## Crystals that contain gallium: maximum lasting d-shell moment and Sommerfeld coefficient

PBEsol+DMFT calculations in w2dynamics supply the maximum lasting d-shell moment and Sommerfeld coefficient for the 15 crystals that contain gallium of this table. Before these calculations, the structures had been relaxed with r2SCAN. The calculations assume a paramagnet at 600 K.

```
crystal      structure  max. lasting moment of a d shell (μB)  Sommerfeld coefficient γ (mJ/(K²·mol of atoms))
TiGa5Cu2        I4/mmm                                  0.100                                              0.5
LuGa5Co         P4/mmm                                  0.069                                              0.7
AlGaRh2        Heusler                                  0.044                                              0.8
AlGaRh2          P-3m1                                  0.050                                              0.8
Ti2GaC            R-3m                                  0.000                                              0.9
GaMo2C             R3m                                  0.089                                              1.2
VGaS2             R-3m                                  0.387                                              1.7
VGaSe2            R-3m                                  0.540                                              1.8
Ga4Co6Ge3Sn         C2                                  0.247                                              1.9
AlGaRu2        Heusler                                  0.150                                              2.5
Ga2Co3GeSn        C2/c                                  0.282                                              3.0
Mg2Ti3GaO8        R-3m                                  0.519                                              3.3
GaRu3Ge2        P6/mmm                                  0.277                                              4.0
Cr4GaTl         P4/nmm                                  1.371                                              6.9
TiGa5Fe2        I4/mmm                                  1.737                                             15.4
```

As a rule, the Sommerfeld coefficient is larger where the maximum lasting d-shell moment is larger, with some exceptions. TiGa5Cu2 runs against this: its maximum lasting d-shell moment is larger than that of Ti2GaC (0.100 μB against 0.000 μB), yet its Sommerfeld coefficient is smaller (0.5 mJ/(K²·mol of atoms) against 0.9 mJ/(K²·mol of atoms)). At 15.4 mJ/(K²·mol of atoms), the Sommerfeld coefficient of TiGa5Fe2 is the largest in the table. That of TiGa5Cu2, at 0.5 mJ/(K²·mol of atoms), is the smallest.